### Minimum direct gaps for crystals that contain oxygen: calculated values

For 17 crystals that contain oxygen, we calculated minimum direct gaps with rSCAN as implemented in VASP 6.6.1, and the results are collected below. The crystal structures had been relaxed beforehand, using LDA. The mean atomic mass column is not a result of the calculations but follows from the formula.

```
crystal             minimum direct gap (eV)  mean atomic mass (u)
CsLaO2 (P4mm)                         1.591                    76
La2SnPbO6 (R3)                        3.206                    70
Sr2CdWO6 (I4/m)                       3.482                    57
Hf2SiGeO8 (I-4)                       5.405                    49
ScTaO4 (P-4m2)                        3.463                    48
Sr2MgWO6 (I4/m)                       3.518                    48
AgTcO4 (I4_1/a)                       1.443                    45
La2ScAlO6 (P4/mmm)                    3.413                    45
ZrO2 (fluorite)                       4.385                    41
TiRuO3 (R3c)                          0.461                    39
Ga2O3 (R-3c)                          3.991                    37
InHO2 (Pmn2_1)                        2.841                    37
NaNbO3 (R3c)                          3.176                    33
SiSe2O6 (P2_1/c)                      4.848                    31
MgZnO2 (Cmmm)                         2.637                    30
MgZnO2 (P-4m2)                        2.328                    30
TiSi3O8 (C2)                          5.174                    22
```

The largest minimum direct gap in the table belongs to Hf2SiGeO8 (5.405 eV), the smallest to TiRuO3 (0.461 eV). There is no obvious pattern linking the mean atomic mass to the minimum direct gap in these results. Averaged over the 3 crystals that contain silicon, the minimum direct gap is 5.142 eV, compared with 2.853 eV for the rest.